**Results for crystals of space group P4/mmm: elastic constant C33, transverse speed of sound, mean nearest-neighbour distance and bulk modulus**

We calculate the elastic constant C33, transverse speed of sound, mean nearest-neighbour distance and bulk modulus of 8 crystals of space group P4/mmm with HSE06 in the unnamed plane-wave code, and the table below gives the results.

```
crystal,C33 (GPa),transverse speed of sound (km/s),mean nearest-neighbour distance (Å),bulk modulus (GPa)
Y3Zn2Ag,98,2.42,3.11,63
Y3Zn2Au,104,2.29,3.09,69
Y3Zn2Cu,100,2.45,3.06,63
In4CoPd,137,2.06,2.68,91
AlRu3Mo2,384,3.54,2.61,283
NbCu6Mo,197,2.44,2.55,173
Al4Ni3Rh,238,3.14,2.49,181
SrYFe2O5,193,3.65,2.10,148
```

Sorting the rows by elastic constant C33 shows that the bulk modulus mostly grows along with it, so a higher elastic constant C33 tends to mean a higher bulk modulus. The mean bulk modulus comes to 65 GPa for the 3 crystals that contain zinc and to 175 GPa for the others.